### Table of minimum direct gaps for crystals that contain tin

This table collects calculated values of minimum direct gaps for 14 crystals that contain tin. The calculations used PBE+D3(BJ) as implemented in CP2K. No calculation enters the mean atomic mass. It is derived from the formula of each crystal.

| crystal | minimum direct gap (eV) | mean atomic mass (u) |
|---|---|---|
| Sr2SnPbF8 (P4mm) | 3.47 | 54.4 |
| SnO2 (C2/c) | 0.40 | 50.2 |
| SrSnS3 (Pnma) | 0.97 | 60.5 |
| ZnSn5O6 (Pmm2) | 1.63 | 62.9 |
| ZnSnO2 (P4/nmm) | 1.50 | 54.0 |
| Si3GeSn2 (Imm2) | 0.55 | 65.7 |
| Sn3Se2S4 (P3m1) | 1.15 | 71.4 |
| GeSnO4 (P-42_1m) | 0.51 | 42.6 |
| SnO2 (P3_121) | 1.76 | 50.2 |
| CdSnO2 (P4/nmm) | 1.34 | 65.8 |
| CaSnNCl (R3m) | 1.77 | 52.1 |
| SrSnO3 (Imma) | 1.56 | 50.9 |
| BaSnF4 (P4/nmm) | 3.60 | 55.3 |
| LiSnNO (Pca2_1) | 1.63 | 38.9 |

Sorting the crystals by mean atomic mass leaves their minimum direct gaps without a recognizable pattern. Sr2SnPbF8 and ZnSnO2 match closely in mean atomic mass, at 54.4 u and 54.0 u respectively. Their minimum direct gaps, 3.47 eV and 1.50 eV, do not. The minimum direct gap is largest for BaSnF4 (3.60 eV). It is smallest for SnO2 (C2/c) (0.40 eV).